**Crystals that contain aluminium: net spin moment per atom and Fermi velocity**

The table below lists the net spin moment per atom and Fermi velocity of 8 crystals that contain aluminium, calculated with PBEsol in VASP.

| crystal | net moment per atom (μB) | mean Fermi velocity (×10⁵ m/s) |
|---|---|---|
| AlCoCu (Pmmm) | 0.4 | 4.64 |
| AlRu3 (Fm-3m) | 0.3 | 2.19 |
| MnAl2Cu (P4/mmm) | 0.5 | 4.29 |
| AlCo (C2/m) | 0.2 | 2.53 |
| AlCo2Mo (Heusler) | 0.6 | 2.21 |
| AlCoCu2 (P4mm) | 0.1 | 3.65 |
| AlCoPt (P3m1) | 0.2 | 3.20 |
| Al2CoNi (P4mm) | 0.2 | 3.26 |

The Fermi velocity did not follow the net spin moment per atom in any clear way here.